### Surface energy and mean nearest-neighbour distance of films with (11-20) faces

The following table holds 19 films with (11-20) faces. For each of them the surface energy and mean nearest-neighbour distance were calculated with PET-MAD-S 1.6, and the program used was UPET.

```
crystal             crystal structure    film  surface energy (J/m²)  mean nearest-neighbour distance (Å)
ZrHfC2(11-20)                    R-3m   8.3 Å                   3.65                                2.247
YScAlN3(11-20)                   P3m1   4.8 Å                   2.61                                2.053
MoP(11-20)                    WC type   6.4 Å                   2.50                                2.401
Hf(11-20)                         hcp   4.8 Å                   2.00                                2.936
MoB2(11-20)                    P6/mmm  10.6 Å                   1.98                                1.945
GaInN2(11-20)                     R3m   6.7 Å                   1.46                                1.938
TaGe2(11-20)                   P6_222   4.1 Å                   1.39                                2.611
Al6Ag(11-20)                      R-3   7.5 Å                   1.08                                2.733
Si7C(11-20)                      P3m1   3.6 Å                   0.84                                2.082
Pb3SeS2(11-20)                  P-3m1   6.4 Å                   0.62                                2.763
GaIn2SbP2(11-20)                 P3m1   8.5 Å                   0.47                                2.506
MgZnSe2(11-20)                   P3m1  10.4 Å                   0.44                                2.452
Zn4CdSeS4(11-20)                  R3m   3.9 Å                   0.39                                2.284
Mg2Cd2TeSe3(11-20)               P3m1   6.6 Å                   0.38                                2.582
MgZnTe2(11-20)                   P3m1   8.9 Å                   0.31                                2.644
Zn5Te4Se(11-20)                   R3m   4.2 Å                   0.29                                2.515
LiGaS2(11-20)                    P3m1  11.4 Å                   0.27                                2.234
LiCl(11-20)                  wurtzite   7.9 Å                   0.24                                2.303
GaSe(11-20)                 NiAs type   9.6 Å                   0.20                                2.638
```

We find no clear connection between the mean nearest-neighbour distance and the surface energy of these crystals. Of all the crystals in the table, Hf(11-20) has the largest mean nearest-neighbour distance, 2.936 Å, and GaInN2(11-20) the smallest, 1.938 Å. With mean nearest-neighbour distances of 2.247 Å and 2.284 Å, ZrHfC2(11-20) and Zn4CdSeS4(11-20) are almost alike in this respect, yet the surface energy is 3.65 J/m² for the one and 0.39 J/m² for the other.